Calculated mean nearest-neighbour distance and formation energy for 9 crystals that contain titanium are given in the table. The calculations used PET-MAD-S 1.6 as implemented in UPET. The mean atomic mass is not a result of the calculations. It follows directly from the formula.

```
crystal            mean nearest-neighbour distance (Å)  formation energy (eV/atom)  mean atomic mass (u)
HfTi2TaSi8 (Pm)                                 2.5013                       −0.50                 56.65
TiTaRu2 (P4/mmm)                                2.6984                       −0.62                107.74
TiNbSi2Ge2 (F222)                               2.5795                       −0.44                 57.03
TiTaNb2N4 (P3m1)                                2.1774                       −1.49                 58.83
Ti3Al (P6_3/mmc)                                2.8239                       −0.32                 42.65
Ti2SiGe (C2/m)                                  2.6011                       −0.51                 49.11
Cs2TiF6 (P-3m1)                                 2.1547                       −3.58                 47.52
TiMoN2 (P-6m2)                                  2.1323                       −1.15                 42.96
Ti3Mo3C2N4 (P3m1)                               2.1513                       −0.91                 42.63
```

On the whole, the formation energy follows the mean nearest-neighbour distance: where the mean nearest-neighbour distance is larger, the formation energy is usually higher too. One departure from the trend: TiTaRu2 has a larger mean nearest-neighbour distance than HfTi2TaSi8 (2.6984 Å versus 2.5013 Å), while its formation energy is lower (−0.62 eV/atom versus −0.50 eV/atom). The formation energy ranges from −3.58 eV/atom for Cs2TiF6 to −0.32 eV/atom for Ti3Al. Cs2TiF6 and TiMoN2 have nearly the same mean nearest-neighbour distance (2.1547 Å and 2.1323 Å), but clearly different formation energies (−3.58 eV/atom and −1.15 eV/atom).